## Calculated Poisson's ratio and effective hole mass of crystals that contain silicon

Below are Poisson's ratio and effective hole mass of 9 crystals that contain silicon, all computed with PBEsol in the unnamed plane-wave code.

| crystal | Poisson's ratio | hole mass (mₑ) |
|---|---|---|
| Si7Ge5 (P3m1) | 0.218 | 0.147 |
| SiPbC2 (P3m1) | 0.235 | 0.318 |
| Si8SnC3 (Cm) | 0.222 | 0.319 |
| SiCN2 (Pmn2_1) | 0.220 | 0.544 |
| Si7GeC8 (Pm) | 0.175 | 0.689 |
| Si3N4 (P6_3/m) | 0.291 | 1.004 |
| NaCdAgSiS4 (I-4) | 0.370 | 1.183 |
| TiZn2Ni2SiO8 (Imm2) | 0.349 | 1.646 |
| ZnSiO3 (R3c) | 0.255 | 1.985 |

The effective hole mass is mostly larger where the Poisson's ratio is higher. SiPbC2 and Si7GeC8 break the pattern. The Poisson's ratio of SiPbC2 is higher (0.235 against 0.175), but its effective hole mass is smaller (0.318 mₑ against 0.689 mₑ). The highest Poisson's ratio belongs to NaCdAgSiS4 (0.370), the lowest to Si7GeC8 (0.175).